### Films with (110) faces that contain carbon compared by density of states near the Fermi level and work function

Calculated values of density of states near the Fermi level and work function are tabulated for 7 films with (110) faces that contain carbon. The method is r2SCAN and the program VASP. All structures were first relaxed using PBE.

| crystal | crystal structure | film | DOS within 0.2 eV of the Fermi level (states/eV per atom) | work function (eV) |
|---|---|---|---|---|
| LaC2(110) | I4/mmm | 11.2 Å | 0.360 | 2.266 |
| Hf5CN4(110) | I4/m | 10.2 Å | 0.308 | 2.600 |
| HfTi2CN2(110) | I4/mmm | 4.4 Å | 0.461 | 2.634 |
| Hf2CN(110) | P4/mmm | 9.2 Å | 0.174 | 2.644 |
| Hf6C5(110) | C2/m | 9.4 Å | 0.426 | 2.915 |
| TiTaC2(110) | P4/mmm | 6.6 Å | 0.286 | 3.664 |
| TaVC2(110) | P4/mmm | 6.5 Å | 0.620 | 3.758 |

- The work function ranges from 2.266 eV for LaC2(110) to 3.758 eV for TaVC2(110).
- The work function does not follow the density of states near the Fermi level in any evident way in these data.
- The 4 crystals that contain hafnium have a mean work function of 2.698 eV. The others average 3.229 eV.